**Shear modulus, elastic constant C13 and lattice parameter a in a set of crystals of space group R-3 that contain oxygen**

The shear modulus, elastic constant C13 and lattice parameter a shown here for 18 crystals of space group R-3 that contain oxygen were obtained by calculation, with PBEsol as the method and Quantum ESPRESSO 7.5 as the program.

| crystal | shear modulus (GPa) | C13 (GPa) | a (Å) |
|---|---|---|---|
| ZrCu2WO6 | 50.4 | 171.38 | 5.1903 |
| Hf3GeO8 | 103.8 | 150.95 | 6.9973 |
| Li2SbPO6 | 118.5 | 132.11 | 4.8672 |
| GaInO3 | 75.2 | 120.29 | 5.2327 |
| GeSn3O8 | 111.0 | 118.76 | 7.0252 |
| ScInO3 | 72.5 | 117.52 | 5.4043 |
| TiZnO3 | 58.6 | 116.18 | 5.0635 |
| CdTiO3 | 51.9 | 108.15 | 5.2292 |
| YScO3 | 70.2 | 104.47 | 5.5170 |
| ZnSiO3 | 68.5 | 99.30 | 4.7606 |
| ScAlGa2O6 | 100.1 | 85.68 | 5.1086 |
| MgHfB2O6 | 80.5 | 83.12 | 4.7466 |
| MgSiO3 | 123.9 | 77.80 | 4.7479 |
| Al3GaO6 | 113.0 | 77.59 | 4.8354 |
| Al3InO6 | 96.7 | 74.74 | 4.9432 |
| MgCdC2O6 | 48.2 | 70.50 | 4.7991 |
| Y2ScAlO6 | 79.4 | 60.70 | 5.4641 |
| LiNbO3 | 39.6 | 20.36 | 5.1951 |

We see no systematic link between the elastic constant C13 and the shear modulus among these crystals. By elastic constant C13 alone, GeSn3O8 (118.76 GPa) and ScInO3 (117.52 GPa) are hard to tell apart. Their shear moduli, 111.0 GPa and 72.5 GPa, are clearly different. No crystal in the table exceeds MgSiO3 in shear modulus, which reaches 123.9 GPa there, and none falls below LiNbO3, at 39.6 GPa.

Whether all of these crystals can be made is not something such calculations reveal. Some of them exist only on paper.